Listed here are 15 crystals of four elements together with their density of states near the Fermi level and net spin moment per atom. The calculations used PW91 as implemented in GPAW. Before these calculations, all structures had been relaxed with PBEsol. The column of mean atomic mass is taken from the formulas alone.

| crystal | DOS within 0.2 eV of the Fermi level (states/eV per atom) | net moment per atom (μB) | mean atomic mass (u) |
|---|---|---|---|
| CdCu2SnO4 (P-3m1) | 0.6 | 0.00 | 53 |
| Pt2Re2SnSb (R3m) | 1.0 | 0.39 | 167 |
| Ti3Co3SiGe2 (P-62m) | 0.8 | 0.03 | 55 |
| MnMoB2O6 (R-3) | 0.4 | 0.70 | 27 |
| RuSnPb2O6 (I4/m) | 0.4 | 0.20 | 73 |
| HfCoNiSi2 (I-4m2) | 0.7 | 0.08 | 70 |
| Fe2Ni2Pd3Pt (Pmm2) | 0.8 | 1.13 | 93 |
| CaMn2AsP (I4mm) | 0.6 | 0.61 | 51 |
| Co6GeSnC2 (P4/mmm) | 0.8 | 0.21 | 57 |
| Mn6GeSnC2 (P4/mmm) | 0.7 | 0.59 | 54 |
| Co2Ni3PdRu2 (Pmm2) | 1.6 | 0.68 | 75 |
| Ba2FeWO6 (Fm-3m) | 0.2 | 0.40 | 61 |
| Fe2Co2Ni3Pd (Pmm2) | 0.7 | 1.38 | 64 |
| VMnB2O6 (R-3) | 0.4 | 0.60 | 22 |
| Ca3TiAs2C (P-6m2) | 0.6 | 0.16 | 47 |

The net spin moment per atom is largest for Fe2Co2Ni3Pd and smallest for CdCu2SnO4, at 1.38 μB and 0.00 μB respectively. In this table, mean atomic mass and net spin moment per atom show no clear relation. Ti3Co3SiGe2 and Mn6GeSnC2 match closely in mean atomic mass (55 u, 54 u) and still differ clearly in net spin moment per atom (0.03 μB, 0.59 μB). Split by whether they contain palladium, the crystals differ in mean net spin moment per atom: 1.06 μB for those 3, 0.33 μB for the others.